Band gaps of crystals of space group P4/mmm

For 15 crystals of space group P4/mmm, the band gaps were obtained from mBJ calculations carried out with VASP 6.6.1, and the results are collected in the following table. All calculations start from geometries that had been relaxed with PBEsol. The mean atomic mass given in the table is derived from the composition rather than from the calculations.

```
crystal      band gap (eV)  mean atomic mass (u)
BaSn2PbO6             2.92                    68
BaSrHf2O6             5.16                    68
TiPbSO2               0.48                    64
CeHfO4                2.11                    64
ZrTi2Pb3O9            2.33                    64
SrSn2PbO6             2.87                    63
LuTaGe2O6             0.71                    60
Sr2ZrPbO6             1.54                    57
BaSrZr2O6             4.27                    50
Mg4GeSn               0.30                    48
K2NaBiF6              4.72                    42
BaSrTi2O6             2.77                    42
ScGaN2                1.16                    36
MgZrAl2O6             2.69                    27
LiMg14SbO16           2.01                    23
```

At the upper end of the range of band gaps stands BaSrHf2O6 with 5.16 eV, and at the lower end Mg4GeSn with 0.30 eV. Knowing the mean atomic mass of a crystal in the table gives little indication of its band gap.